Runs with PBEsol in the unnamed code give the density, density of states near the Fermi level and mean nearest-neighbour distance of 13 crystals that contain platinum shown below. The atomic mass column needs no calculation. Each value derives from the formula.

\begin{tabular}{lrrrr}
\hline
crystal & density (g/cm³) & DOS within 0.2 eV of the Fermi level (states/eV per atom) & mean atomic mass (u) & mean nearest-neighbour distance (Å) \\
\hline
Pt9Mo (P-6m2) & 20.364 & 1.423 & 185.2 & 2.730 \\
Au4Pt (Immm) & 19.706 & 0.362 & 196.6 & 2.832 \\
AgPt3 (Cu3Au type) & 18.815 & 0.873 & 173.3 & 2.786 \\
Pt2Si (P-62m) & 16.114 & 0.203 & 139.4 & 2.417 \\
CrPt (P4/mmm) & 15.573 & 1.063 & 123.5 & 2.631 \\
Cu2Pt (cubic Laves) & 14.342 & 0.343 & 107.4 & 2.499 \\
Mn3AlPt4 (Im-3m) & 13.948 & 0.569 & 121.5 & 2.659 \\
PtGe (wurtzite) & 13.320 & 0.402 & 133.9 & 2.456 \\
Hf3PtSi4 (Pm) & 10.656 & 0.342 & 105.4 & 2.577 \\
Pt4GeS5 (R-3m) & 10.650 & 0.446 & 101.3 & 2.489 \\
Fe5Co2Ni2Pt (P4mm) & 10.282 & 0.864 & 71.0 & 2.462 \\
Al2PtRh (C2/m) & 10.258 & 0.570 & 88.0 & 2.579 \\
Sr2ZnPt (R3m) & 5.656 & 0.578 & 108.9 & 2.864 \\
\hline
\end{tabular}

Sorting by mean atomic mass roughly sorts by density too: the higher the mean atomic mass, the higher the density, on the whole. Compare Sr2ZnPt with Pt4GeS5: the mean atomic mass of Sr2ZnPt is higher at 108.9 u (against 101.3 u), but its density of 5.656 g/cm³ is lower than the 10.650 g/cm³ of Pt4GeS5. Although its atoms are heavier, Sr2ZnPt is the less dense crystal. The reason is space: the volume per atom of Sr2ZnPt is 32.0 Å³, while that of Pt4GeS5 is 15.8 Å³. Since density equals mean atomic mass divided by volume per atom, this outweighs the heavier atoms. Compare also PtGe with Cu2Pt: the higher mean atomic mass belongs to PtGe at 133.9 u, against 107.4 u for Cu2Pt, yet PtGe has the lower density, 13.320 g/cm³ against 14.342 g/cm³. A larger volume per atom makes PtGe the less dense of the two. It amounts to 16.7 Å³, compared with 12.4 Å³ for Cu2Pt. This more than offsets the heavier atoms, since density is mean atomic mass over volume per atom. The crystals Cu2Pt and Sr2ZnPt have nearly the same mean atomic mass, 107.4 u and 108.9 u, but clearly different densities, 14.342 g/cm³ and 5.656 g/cm³.